Below are 7 crystals that contain aluminium with their formation energy and minimum optical phonon frequency, all calculated with r2SCAN+rVV10 using the unnamed plane-wave code.

```
crystal            formation energy (eV/atom)  min. optical phonon at Γ (cm⁻¹)
RbKAl2Br8 (Cmmm)                       -1.587                            -43.6
RbKAl2F8 (Cmmm)                        -3.692                            -36.6
AlGaCu2O4 (P-3m1)                      -1.932                             62.0
NbAlO4 (Pbcn)                          -3.133                             95.7
AlInBN3 (P3m1)                         -0.541                            100.4
AlRu2Mo (Heusler)                      -0.343                            153.2
AlOs2Mo (Heusler)                      -0.172                            181.8
```

Where the formation energy is higher, the minimum optical phonon frequency tends to be higher as well. RbKAl2Br8 breaks this tendency: its formation energy is higher than that of NbAlO4 (-1.587 eV/atom against -3.133 eV/atom), yet its minimum optical phonon frequency is lower (-43.6 cm⁻¹ against 95.7 cm⁻¹). At -0.172 eV/atom, the formation energy of AlOs2Mo is the highest. At -3.692 eV/atom, that of RbKAl2F8 is the lowest. In the table, a negative frequency stands for an imaginary one. An imaginary frequency means that the structure is not stable in this form. Such calculations leave open whether every crystal here can be made. Some exist only on paper.